# Table of point defects in crystals that contain antimony with their computed change in volume per atom, distance to the site's neighbours and density of states near the Fermi level

Let's start with the table. It holds the change in volume per atom, distance to the site's neighbours and density of states near the Fermi level of 17 point defects in crystals that contain antimony, all computed with PBEsol in VASP 6.6.1.

```
crystal,crystal structure,defect,change in volume (%),mean distance to neighbours (Å),DOS within 0.4 eV of the Fermi level (states/eV per atom)
SbTe2,CdI2 type,"Pb-doped, cell of 27 atoms",0.62,3.1543,0.60
Li2RuSb2,Cmcm,12.5% Sn,-0.58,3.0001,0.51
FeOsSb3As,Pm,8.33% P,-2.20,2.6363,0.42
Cd6SnSb,P4/mmm,4.17% Pb,1.23,3.2329,0.34
LaAgSb2,P4/nmm,25% Bi,1.51,2.9267,0.32
Ag3Sb,Pmm2,4.17% Zn,-0.04,2.9679,0.28
MgSnSb2,R3m,14.3% Cu,-2.37,2.4979,0.27
GaInSbP,P3m1,25% Sn,0.80,2.7109,0.27
GaBSb2,R3m,14.3% Sn,1.80,2.7404,0.24
InBSb2,P-4m2,25% Zn,-3.73,2.6184,0.22
Ga3Sb2P,P3m1,8.33% Ge,0.91,2.5755,0.18
In3Sb2As,P3m1,"Ge-doped, cell of 24 atoms",-0.16,2.6371,0.16
Ga2InBi2Sb,P3m1,"Ge-doped, cell of 24 atoms",0.93,2.7971,0.15
InBSbN,P3m1,"Be-doped, cell of 36 atoms",0.61,1.6270,0.14
In2SbP,R3m,"Sn-doped, cell of 28 atoms",-0.21,2.7389,0.14
MgAuSb,I-4m2,"Si-doped, −2% biaxial strain in the (001) plane, cell of 24 atoms",-1.95,2.5742,0.13
Ga2In2Sb3P,R3m,8.33% S,-1.08,2.5372,0.11
```

Of all the crystals here, Cd6SnSb with 4.17% Pb has the largest distance to the site's neighbours, at 3.2329 Å, and Be-doped InBSbN has the smallest, at 1.6270 Å. Roughly speaking, the crystals that have the higher density of states near the Fermi level are also the ones with the larger distance to the site's neighbours, though there are exceptions.

MgSnSb2 with 14.3% Cu and Sn-doped In2SbP go against the trend. MgSnSb2 with 14.3% Cu has the higher density of states near the Fermi level of the two (0.27 states/eV per atom versus 0.14 states/eV per atom), but its distance to the site's neighbours of 2.4979 Å is smaller than the 2.7389 Å we get for Sn-doped In2SbP. Group the crystals into those that contain boron, 3 of them, and the others. The mean distance to the site's neighbours is 2.3286 Å for the first group and 2.7848 Å for the second.